### Table of formation energy, density and mean nearest-neighbour distance for crystals that contain molybdenum

Calculations with PBE in VASP 6.6.1 give the formation energy, density and mean nearest-neighbour distance of 14 crystals that contain molybdenum. The table collects the results. Unlike the other columns, the mean atomic mass requires no calculation. The formula determines it.

<table>
<tr><th>crystal</th><th>structure</th><th>mean atomic mass (u)</th><th>formation energy (eV/atom)</th><th>density (g/cm³)</th><th>mean nearest-neighbour distance (Å)</th></tr>
<tr><td>Li3ScMo2As2O14</td><td>P-1</td><td>28.70</td><td>−2.01</td><td>3.844</td><td>1.803</td></tr>
<tr><td>Ca2MgMoO6</td><td>I4/m</td><td>29.64</td><td>−2.64</td><td>4.158</td><td>2.038</td></tr>
<tr><td>CaMoO4</td><td>I4_1/amd</td><td>33.34</td><td>−2.57</td><td>3.594</td><td>1.881</td></tr>
<tr><td>ZrTiMoN3</td><td>P3m1</td><td>46.18</td><td>−1.17</td><td>7.236</td><td>2.174</td></tr>
<tr><td>MnMo3N4</td><td>P2/m</td><td>49.85</td><td>−0.34</td><td>8.578</td><td>2.116</td></tr>
<tr><td>WMo3O8</td><td>Cmmm</td><td>49.97</td><td>−1.92</td><td>7.379</td><td>1.990</td></tr>
<tr><td>Nb2Mo2CN3</td><td>P3m1</td><td>53.97</td><td>−0.63</td><td>8.405</td><td>2.201</td></tr>
<tr><td>TiCo4Mo5Si6</td><td>Amm2</td><td>58.24</td><td>−0.48</td><td>7.340</td><td>2.337</td></tr>
<tr><td>AlFe2Mo</td><td>I4/mmm</td><td>58.66</td><td>−0.21</td><td>7.700</td><td>2.543</td></tr>
<tr><td>Mo2SiP</td><td>P-6m2</td><td>62.74</td><td>−0.51</td><td>7.067</td><td>2.468</td></tr>
<tr><td>ZrTa2MoSi8</td><td>C222</td><td>64.48</td><td>−0.44</td><td>7.180</td><td>2.557</td></tr>
<tr><td>Ta3VMoC5</td><td>R3m</td><td>74.98</td><td>−0.45</td><td>11.693</td><td>2.191</td></tr>
<tr><td>Ta2NbCo12Mo</td><td>Imm2</td><td>78.62</td><td>−0.18</td><td>11.033</td><td>2.480</td></tr>
<tr><td>Ta4NbMoC2N4</td><td>P3m1</td><td>82.73</td><td>−0.83</td><td>12.518</td><td>2.217</td></tr>
</table>

Of all entries, Ta4NbMoC2N4 has the highest density (12.518 g/cm³). At the other end stands CaMoO4, with 3.594 g/cm³. On the whole, the density is higher where the mean atomic mass is higher. This is a tendency, not a law. ZrTa2MoSi8 is an exception. Its mean atomic mass is higher than that of MnMo3N4 (64.48 u against 49.85 u). Yet its density, 7.180 g/cm³, is lower than that of MnMo3N4, 8.578 g/cm³. The atoms of ZrTa2MoSi8 are heavier than those of MnMo3N4. Even so, ZrTa2MoSi8 is less dense. Each atom takes up more room, with 14.91 Å³ against 9.65 Å³. This fully accounts for the difference. We may divide the table into two groups. The 4 crystals that contain oxygen have a mean density of 4.744 g/cm³. The others have one of 8.875 g/cm³.